# Defect formation energy, maximum gap near the Fermi level, outward shift of the neighbours and maximum shift of a host atom for a set of point defects in crystals that contain copper

With PBEsol in VASP, the defect formation energy, maximum gap near the Fermi level, outward shift of the neighbours and maximum shift of a host atom were calculated for 6 point defects in crystals that contain copper. The table collects the results.

```
crystal	crystal structure	defect	defect formation energy (eV)	max. gap near the Fermi level (eV)	mean outward shift of neighbours (Å)	max. shift of a host atom (Å)
ScInCu2O4	P-3m1	Sc vacancy, cell of 31 atoms	11.1	0.34	0.222	0.233
GaCuO2	P6_3/mmc	Ga vacancy, cell of 31 atoms	7.0	1.11	0.123	0.149
AlInCu2Se4	I-4	In vacancy, cell of 31 atoms	2.4	0.41	-0.217	0.221
InCuO2	P6_3/mmc	Cu vacancy, cell of 31 atoms	1.3	0.71	0.079	0.167
AlInCu2O4	P2/m	Cu vacancy (site 1 of 2), cell of 31 atoms	1.0	1.43	0.016	0.236
GaCuI4	I-4	Ga-on-Cu antisite, cell of 30 atoms	0.5	1.46	0.491	0.511
```

At the top end of the defect formation energy range stands the Sc vacancy in ScInCu2O4 with 11.1 eV. The bottom end is the Ga-on-Cu antisite in GaCuI4 with 0.5 eV. Across the table, a lower defect formation energy is mostly found in crystals whose maximum gap near the Fermi level is larger. For the Ga vacancy in GaCuO2 and the In vacancy in AlInCu2Se4 the tendency is reversed: maximum gap near the Fermi level 1.11 eV against 0.41 eV, defect formation energy 7.0 eV against 2.4 eV, so the Ga vacancy in GaCuO2 has the larger maximum gap near the Fermi level but the higher defect formation energy. For the defects, which are all neutral, energies are given relative to the pure elements as the source and sink of atoms.